Below are the Fermi velocity and volume per atom of 9 crystals that contain nickel. These were computed, not measured. We used r2SCAN as run in VASP.

```
crystal	mean Fermi velocity (×10⁵ m/s)	volume per atom (Å³)
NiPtRu2 (P4mm)	3.93	13.274
ZnNi2Cu (Heusler)	6.45	11.240
ZrNi3 (Cu3Au type)	1.18	12.851
InNi2Ag (Heusler)	5.51	14.327
InNiCuPd (Pmmm)	5.08	14.171
ZrGaNi2 (Heusler)	3.42	13.920
NiMoSi (half-Heusler)	1.76	14.453
Al2Ni (Immm)	7.53	13.043
NiCuSb2 (P-3m1)	7.72	18.261
```

NiCuSb2 had the largest volume per atom in the table, 18.261 Å³. ZnNi2Cu had the smallest, 11.240 Å³. Knowing the volume per atom did not help to predict the Fermi velocity here. The two were not clearly related. A similar volume per atom did not mean a similar Fermi velocity. NiPtRu2 and Al2Ni had volume per atom values of 13.274 Å³ and 13.043 Å³, but Fermi velocity values of 3.93 ×10⁵ m/s and 7.53 ×10⁵ m/s.